Here we compare 10 crystals of the CsCl type. For each one the table gives the volume per atom, shear modulus and Poisson's ratio. The values come from revPBE calculations in SIESTA 5.4.2.

```
crystal  volume per atom (Å³)  shear modulus (GPa)  Poisson's ratio
AlNi                   12.322                69.45           0.2973
ZnCu                   13.087                53.62           0.3374
AlRu                   13.690               105.14           0.2729
FeMo                   13.976                68.42           0.3522
GaRu                   14.239                83.94           0.2977
TiRu                   14.895               107.40           0.2798
TaNb                   18.469                49.39           0.3771
MoSb                   18.976                77.13           0.2842
YZn                    23.152                33.37           0.2838
LaHg                   29.811                17.24           0.3540
```

The Poisson's ratio and the shear modulus tend to move in opposite directions. A higher Poisson's ratio usually goes with a lower shear modulus. An exception is FeMo against YZn: FeMo has the higher Poisson's ratio of the two (0.3522 against 0.2838), yet its shear modulus of 68.42 GPa is higher than that of YZn (33.37 GPa). TiRu and YZn match closely in Poisson's ratio, at 0.2798 and 0.2838. In shear modulus they differ clearly, with 107.40 GPa and 33.37 GPa.

revPBE usually gives volumes slightly larger than measured ones. So its densities come out slightly too low.